# Table: substitution energy and change in volume per atom for point defects in crystals that contain osmium

For 6 point defects in crystals that contain osmium, the substitution energy and change in volume per atom were computed with PBEsol in the unnamed code. The table shows them.

```
crystal  crystal structure                      defect  substitution energy (eV)  change in volume (%)
CsOs2O6              Fd-3m   C-doped, cell of 36 atoms                      3.99                   0.6
LiOsO3                R-3c  Ni-doped, cell of 40 atoms                      3.58                   0.6
OsS2                  Pa-3  Cl-doped, cell of 48 atoms                      1.25                   0.4
ThOs2B2               Fddd  Zr-doped, cell of 30 atoms                      1.19                  −1.2
ScOs2             P6_3/mmc  Ti-doped, cell of 36 atoms                      0.66                  −0.4
ZrOs2             P6_3/mmc  Hf-doped, cell of 36 atoms                      0.01                  −0.1
```

Crystals with a higher substitution energy mostly have a larger change in volume per atom as well, though not without exceptions. An exception is Zr-doped ThOs2B2: its substitution energy is higher than that of Hf-doped ZrOs2 (1.19 eV against 0.01 eV), yet its change in volume per atom is smaller (−1.2 % against −0.1 %).

These are neutral defects. The reference for the exchanged atoms is the pure elements.